## A table of volume per atom and minimum direct gap for crystals that contain cadmium

The table below lists the volume per atom and minimum direct gap of 12 crystals that contain cadmium, all calculated with PBE in CP2K.

| crystal | structure | volume per atom (Å³) | minimum direct gap (eV) |
|---|---|---|---|
| ZnCd3S4 | P-43m | 24.8 | 1.14 |
| Cd2SeS | R3m | 28.1 | 0.59 |
| Cd2WMoO8 | P2 | 13.0 | 2.53 |
| MnCdTe2 | I-42d | 34.0 | 1.59 |
| Cd3HgS4 | P-4m2 | 26.5 | 0.56 |
| ZnCdSe2 | P-4m2 | 26.8 | 0.67 |
| Nb2Cd2O7 | Fd-3m | 13.2 | 2.32 |
| HfCdSbN | P3m1 | 25.4 | 0.60 |
| RbKCd2F6 | Fm-3m | 18.3 | 3.07 |
| RbScCdN2 | P-4m2 | 21.9 | 1.33 |
| Zn3CdSe4 | P-43m | 25.2 | 0.87 |
| MgCdS2 | R-3m | 19.7 | 1.46 |

Most of the time, the crystals whose minimum direct gap is larger are the ones whose volume per atom is smaller. MnCdTe2 and HfCdSbN depart from this pattern. The minimum direct gap is larger for MnCdTe2 (1.59 eV) than for HfCdSbN (0.60 eV), yet the volume per atom of MnCdTe2, at 34.0 Å³, is larger than the 25.4 Å³ found for HfCdSbN. Looking at the volume per atom, the two ends are MnCdTe2 (34.0 Å³) and Cd2WMoO8 (13.0 Å³). Because PBE tends to make volumes slightly too large, the densities it gives are usually slightly too low.